**Results for crystals of three elements: bulk modulus, longitudinal speed of sound and minimum optical phonon frequency**

For 15 crystals of three elements, the bulk modulus, longitudinal speed of sound and minimum optical phonon frequency were calculated with UPET at the PET-OMat-S level. The results are given in the table.

| crystal | bulk modulus (GPa) | longitudinal speed of sound (km/s) | min. optical phonon at Γ (cm⁻¹) |
|---|---|---|---|
| TiRu2Mo (P4/mmm) | 236.37 | 6.2 | 133.12 |
| TiV2C (Cmcm) | 213.49 | 7.8 | 181.36 |
| Si2GeC (P-4m2) | 113.75 | 6.9 | 154.92 |
| Zr3Si3N8 (R3) | 147.53 | 7.3 | 105.96 |
| La4Se3S (Pm-3m) | 67.35 | 4.1 | 60.80 |
| GePbCl4 (R-3m) | 40.05 | 3.4 | -110.23 |
| MnFe3Co2 (P4/mmm) | 192.67 | 6.1 | 141.59 |
| BaGa2Te4 (Cccm) | 18.00 | 2.5 | 27.97 |
| CaMnPb (P4/nmm) | 40.75 | 3.4 | 56.07 |
| FeCo3Ni2 (P3m1) | 144.91 | 5.4 | 36.46 |
| Ge4SnPb (P3m1) | 44.02 | 3.6 | 31.12 |
| La2In8Co (P4/mmm) | 56.35 | 3.6 | 43.68 |
| Ni2HgSi (P4/mmm) | 132.17 | 4.2 | 56.52 |
| Mn2PdRh (P4/mmm) | 126.83 | 4.9 | 130.90 |
| CuPdP (P-62m) | 143.25 | 4.5 | 44.08 |

Crystals with a higher longitudinal speed of sound tend to have a higher minimum optical phonon frequency as well. FeCo3Ni2 goes against this: its longitudinal speed of sound is higher than that of La4Se3S (5.4 km/s against 4.1 km/s), yet its minimum optical phonon frequency is lower (36.46 cm⁻¹ against 60.80 cm⁻¹). The mean minimum optical phonon frequency is -7.68 cm⁻¹ for the 3 crystals that contain lead and 93.11 cm⁻¹ for those that do not.

In the table, imaginary phonon frequencies are given as negative values. Where such values occur, the structure is not stable in this form.